For 13 films that contain vanadium, the mean nearest-neighbour distance and surface energy were obtained from PET-OMAD-S calculations in UPET and are collected in the following table.

| crystal | crystal structure | film | mean nearest-neighbour distance (Å) | surface energy (J/m²) |
|---|---|---|---|---|
| VW3Si6Ge2(100) | C2/m | 7.9 Å | 2.53 | 2.2 |
| TiVSi4(010) | Amm2 | 8.6 Å | 2.45 | 2.0 |
| VWN2(100) | Imm2 | 7.0 Å | 2.03 | 2.9 |
| V2Cl(001) | C222 | 11.5 Å | 2.34 | 4.0 |
| VAl(11-20) | WC type | 4.1 Å | 2.46 | 1.9 |
| MgV2O6(010) | C2/m | 6.9 Å | 1.72 | 0.5 |
| TiVSi3Ge(100) | C2 | 6.3 Å | 2.50 | 2.0 |
| TaV4(110) | C2/m | 4.1 Å | 2.28 | 2.6 |
| VSi2(001) | Fddd | 8.3 Å | 2.44 | 2.2 |
| TaVC2(110) | P4/mmm | 8.6 Å | 2.07 | 1.4 |
| VMoN2(11-20) | P-6m2 | 5.7 Å | 1.97 | 2.2 |
| V3B2(100) | P4/mbm | 11.4 Å | 2.03 | 4.0 |
| VGaS4(110) | Cmcm | 5.6 Å | 2.15 | 0.8 |

The mean nearest-neighbour distance does not vary in any systematic way with the surface energy for these crystals.